The following table gives the calculated maximum atomic spin moment and density of states near the Fermi level of 11 point defects in crystals that contain cobalt. The calculations were carried out with r2SCAN in VASP. Prior to these calculations, the structures had been relaxed with PBEsol.

| crystal | crystal structure | defect | max. spin moment of an atom (μB) | DOS within 0.4 eV of the Fermi level (states/eV per atom) |
|---|---|---|---|---|
| CoNiPt | P3m1 | Ni vacancy, cell of 26 atoms | 2.1 | 0.95 |
| YCo5 | P6/mmm | 10% Fe | 2.8 | 0.93 |
| Co2AuSn | Pmmm | 12.5% In, +1% biaxial strain in the (100) plane | 1.4 | 0.86 |
| Co | hcp | 4.17% Ge | 1.8 | 0.81 |
| Co5Pd | P4/mmm | 20% Cu | 1.9 | 0.75 |
| Co3Cu2 | P-3m1 | 16.7% Ru | 1.8 | 0.69 |
| Fe7CoNi6 | P4/mmm | 16.7% Cu | 2.9 | 0.63 |
| AlCo | NiAs type | 25% In | 1.4 | 0.58 |
| TaCo6W | P-6m2 | 16.7% Pt | 0.9 | 0.56 |
| TiCo2Sn | Heusler | 12.5% Mo | 1.3 | 0.21 |
| Cr2CoO4 | spinel | Ga-doped, cell of 28 atoms | 2.9 | 0.16 |

For these crystals, knowledge of the maximum atomic spin moment gives no clear indication of the density of states near the Fermi level. The density of states near the Fermi level ranges from 0.16 states/eV per atom for Ga-doped Cr2CoO4 to 0.95 states/eV per atom for the Ni vacancy in CoNiPt.